**Calculated change in volume per atom and distance to the site's neighbours for point defects in crystals that contain hafnium**

The table lists change in volume per atom and distance to the site's neighbours for 10 point defects in crystals that contain hafnium. All values were calculated with PET-OMAD-S in UPET.

```
crystal,crystal structure,defect,change in volume (%),mean distance to neighbours (Å)
Hf3Co2Si3,Cmcm,16.7% Ti,-1.579,2.9826
CaHfAs2,R-3m,"Zr-doped, −0.5% biaxial strain in the (0001) plane, cell of 28 atoms",0.096,2.7211
Hf6C5,C2/m,6.67% Cl,1.657,2.4673
HfTi3C3N,R3m,8.33% Pb,3.179,2.3147
Hf6C5N,C2/m,16.7% Zr,0.636,2.3138
Hf2CN,P4/mmm,25% B,1.462,2.2988
Hf3Nb2C5,R-3m,11.1% Sc,-0.068,2.2981
HfNbC2,P4/mmm,"Zr-doped, cell of 32 atoms",0.241,2.2761
Hf2Ti3N5,C2/m,16.7% Zr,0.203,2.2207
HfTaC2,R-3m,25% W,-0.958,2.2198
```

Hf3Co2Si3 with 16.7% Ti has the largest distance to the site's neighbours in the table, 2.9826 Å. HfTaC2 with 25% W has the smallest distance to the site's neighbours, 2.2198 Å. Here the distance to the site's neighbours of a crystal does not help to predict its change in volume per atom. Averaged over the 7 crystals that contain carbon, the distance to the site's neighbours is 2.3127 Å. Over all other crystals it is 2.6415 Å.